### Calculated band gap, electron affinity and ionisation energy of films that contain bromine

The table below lists the band gap, electron affinity and ionisation energy of 6 films that contain bromine, as calculated with PBE+D3(BJ) in GPAW. The geometries were not relaxed in the present calculations. They had been relaxed earlier with PBEsol.

```
crystal           crystal structure                    film  band gap (eV)  electron affinity (eV)  ionisation energy (eV)
K2BrCl(11-20)                  R-3m                   6.8 Å           3.86                    1.64                     5.5
Ca2BrCl3(11-20)               P-6m2                   4.7 Å           4.72                    1.79                     6.5
CaBr2(001)                     Pnnm                   8.6 Å           4.43                    2.25                     6.7
Mg3H2Br2Cl2(100)                  –  7 Å, Br at the surface           4.15                    3.17                     7.3
Cu2BrCl(010)                 Pmc2_1                  19.8 Å           0.87                    4.14                     5.0
Cd2AsBr(11-20)                 P3m1                   8.3 Å           0.39                    4.46                     4.9
```

Crystals with a larger band gap tend to have a higher ionisation energy as well, although the relation is not strict. This does not hold for Ca2BrCl3(11-20) and Mg3H2Br2Cl2(100). The band gap is 4.72 eV for Ca2BrCl3(11-20) and 4.15 eV for Mg3H2Br2Cl2(100), while the ionisation energy is 6.5 eV and 7.3 eV, so the ionisation energy of Ca2BrCl3(11-20) is lower.